# Films with (0001) faces, calculated work function and density of states near the Fermi level

For 7 films with (0001) faces, GPAW 26.7.0 calculations at the revPBE level give the work function and density of states near the Fermi level shown below. Before these calculations, each structure was relaxed with PBE.

```json
[
  {"crystal": "Ti2O3(0001)", "crystal structure": "R-3c", "film": "9.3 Å", "work function (eV)": 2.941, "DOS within 0.2 eV of the Fermi level (states/eV per atom)": 1.05},
  {"crystal": "Co5Pd2(0001)", "crystal structure": "–", "film": "14 Å, Pd at the surface", "work function (eV)": 4.795, "DOS within 0.2 eV of the Fermi level (states/eV per atom)": 1.02},
  {"crystal": "Co(0001)", "crystal structure": "–", "film": "14 Å, Co at the surface", "work function (eV)": 4.814, "DOS within 0.2 eV of the Fermi level (states/eV per atom)": 0.88},
  {"crystal": "In(0001)", "crystal structure": "P6_3/mmc", "film": "8.3 Å", "work function (eV)": 3.813, "DOS within 0.2 eV of the Fermi level (states/eV per atom)": 0.56},
  {"crystal": "GaInP2(0001)", "crystal structure": "–", "film": "13 Å, In at the surface", "work function (eV)": 4.676, "DOS within 0.2 eV of the Fermi level (states/eV per atom)": 0.56},
  {"crystal": "GaBP2(0001)", "crystal structure": "–", "film": "13 Å, B at the surface", "work function (eV)": 3.827, "DOS within 0.2 eV of the Fermi level (states/eV per atom)": 0.44},
  {"crystal": "Al3Cu2(0001)", "crystal structure": "P-3m1", "film": "15.2 Å", "work function (eV)": 4.211, "DOS within 0.2 eV of the Fermi level (states/eV per atom)": 0.33}
]
```

The density of states near the Fermi level does not follow the work function in any clear way. Of all entries, Ti2O3(0001) has the highest density of states near the Fermi level (1.05 states/eV per atom) and Al3Cu2(0001) the lowest (0.33 states/eV per atom).